Crystals of space group Pmma: longitudinal speed of sound, transverse speed of sound and mean nearest-neighbour distance

The table lists longitudinal speed of sound, transverse speed of sound and mean nearest-neighbour distance for 7 crystals of space group Pmma, calculated with r2SCAN in the unnamed plane-wave code.

| crystal | longitudinal speed of sound (km/s) | transverse speed of sound (km/s) | mean nearest-neighbour distance (Å) |
|---|---|---|---|
| ZrTaV4 | 4.8 | 1.573 | 2.6390 |
| ZnCdPbO4 | 5.0 | 2.367 | 2.0623 |
| ZnCdSnO4 | 5.8 | 2.839 | 2.0303 |
| IrW | 5.4 | 3.074 | 2.7208 |
| VWB4 | 7.8 | 4.527 | 1.9303 |
| TaVB4 | 8.2 | 5.046 | 1.9411 |
| VCrB4 | 10.4 | 6.605 | 1.9038 |

The largest mean nearest-neighbour distance in the table belongs to IrW (2.7208 Å), the smallest mean nearest-neighbour distance to VCrB4 (1.9038 Å). Where the mean nearest-neighbour distance is larger, the longitudinal speed of sound is mostly lower. An exception is IrW: its mean nearest-neighbour distance is larger than that of ZrTaV4 (2.7208 Å against 2.6390 Å), but its longitudinal speed of sound is higher (5.4 km/s against 4.8 km/s). VWB4 and VCrB4 have nearly the same mean nearest-neighbour distance (1.9303 Å and 1.9038 Å), but their longitudinal speed of sound differs clearly: 7.8 km/s and 10.4 km/s.